## Net spin moment per atom and Fermi velocity for a set of crystals that contain sulfur

Here are calculated values for 6 crystals that contain sulfur, covering net spin moment per atom and Fermi velocity, obtained with rev-vdW-DF2 using VASP.

| crystal | net moment per atom (μB) | mean Fermi velocity (×10⁵ m/s) |
|---|---|---|
| MnS (rock salt) | 2.139 | 5.47 |
| MnPtTeS (R3m) | 0.792 | 3.98 |
| CrPtTeS (R3m) | 0.594 | 3.72 |
| CrSeS (P3m1) | 0.711 | 3.28 |
| CrS2 (CdI2 type) | 0.688 | 2.70 |
| MnNiS2 (R3m) | 0.582 | 2.57 |

There is a general tendency for the Fermi velocity to be higher where the net spin moment per atom is larger, with some exceptions. This does not hold for CrSeS and CrPtTeS: the net spin moment per atom of CrSeS is larger (0.711 μB compared with 0.594 μB), but its Fermi velocity is lower, 3.28 ×10⁵ m/s against 3.72 ×10⁵ m/s. The Fermi velocity spans from 2.57 ×10⁵ m/s for MnNiS2 up to 5.47 ×10⁵ m/s for MnS.